**Results for crystals of space group Pmm2 that contain carbon: density of states near the Fermi level and lattice parameter a**

Below are calculated values of density of states near the Fermi level and lattice parameter a for 12 crystals of space group Pmm2 that contain carbon. All calculations used r2SCAN in the unnamed plane-wave code.

```
crystal	DOS within 0.2 eV of the Fermi level (states/eV per atom)	a (Å)
VGeSnC	0.7	3.40
SiGe4C3	0.1	3.38
SiGe2C	0.2	3.20
SnGeSiC	0.3	3.17
Mo2SiC	0.5	2.94
Ta2SiC	0.5	2.89
ZrNbCN	0.7	2.88
Nb2CN	0.5	2.86
TaWCN	0.1	2.85
NbWSiC	0.4	2.85
TaWC2	0.6	2.85
Ta2WMoC4	0.5	2.85
```

The data give no clear link between the density of states near the Fermi level and the lattice parameter a.